**Calculated elastic constant C12 and maximum zone-centre phonon frequency without LO shift of crystals that contain antimony**

The table collects rVV10 results from the unnamed code for the elastic constant C12 and maximum zone-centre phonon frequency without LO shift of 16 crystals that contain antimony.

```
crystal	structure	C12 (GPa)	max. phonon at Γ, no LO shift (cm⁻¹)
NbSbS4	P-6m2	46.0	356.40
NbSbSe4	P-6m2	37.3	247.48
Ga4BiSb3	I4mm	37.0	172.91
GeSb2S4	R3m	31.1	277.64
Bi2Sb2S3	R-3m	30.4	232.12
Sc3GeSbSe7	P3m1	27.5	266.97
GeSb2Se4	R3m	25.9	199.04
ScSbTe2Se	R3m	24.8	231.11
Sc2GeSb2Te7	P3m1	21.5	227.83
Bi5SbTe7Se2	P3m1	20.5	154.95
SiSbTe3	R-3	20.0	466.72
GeSnSb4Te8	R-3m	18.5	156.26
GeSb2Te4	R-3m	18.3	156.98
GeBi2Sb2Te7	P-3m1	18.2	154.15
GeBi3SbTe7	P3m1	18.1	151.29
GeBiSbTe4	R-3m	18.1	156.38
```

Separating the 9 crystals that contain tellurium from the rest gives mean values of elastic constant C12 of 19.8 GPa and 33.6 GPa, respectively. The elastic constant C12 and the maximum zone-centre phonon frequency without LO shift follow a common tendency, with a higher elastic constant C12 generally going with a higher maximum zone-centre phonon frequency without LO shift. Compared with SiSbTe3, Ga4BiSb3 has a higher elastic constant C12 (37.0 GPa against 20.0 GPa) but a lower maximum zone-centre phonon frequency without LO shift (172.91 cm⁻¹ against 466.72 cm⁻¹), contrary to the trend.